For 11 crystals of space group Cmcm, the band gap on the k-point mesh and net spin moment per atom were computed with PBE+U using VASP 6.6.1, and the results are given in the table. Gaps under 0.1 eV are given as zero.

| crystal | gap on the k-point mesh (eV) | net moment per atom (μB) |
|---|---|---|
| NaCoPbO4 | 0.6 | 0.000 |
| Eu2Zn5In | 0.0 | 1.822 |
| EuIn4Au | 0.0 | 1.180 |
| EuZn2In2Pd | 0.0 | 1.213 |
| K3VF8 | 0.3 | 0.000 |
| Sr3FeRu2O9 | 0.0 | 0.533 |
| EuSi2Ge4 | 0.0 | 1.019 |
| KCrAgO3 | 0.2 | 0.000 |
| TaCrO3F2 | 1.8 | 0.429 |
| NaVAg2F8 | 0.1 | 0.000 |
| KNaMnO3 | 1.2 | 0.000 |

There is a general tendency for the band gap on the k-point mesh to be smaller when the net spin moment per atom is larger. Compared with K3VF8, TaCrO3F2 has a larger net spin moment per atom (0.429 μB versus 0.000 μB) but a larger band gap on the k-point mesh (1.8 eV versus 0.3 eV), contrary to the general pattern. The 4 crystals that contain europium have a mean net spin moment per atom of 1.308 μB, compared with 0.137 μB for the rest.

From calculations alone, it cannot be told whether all of these crystals can be made, and a number of them exist only on paper.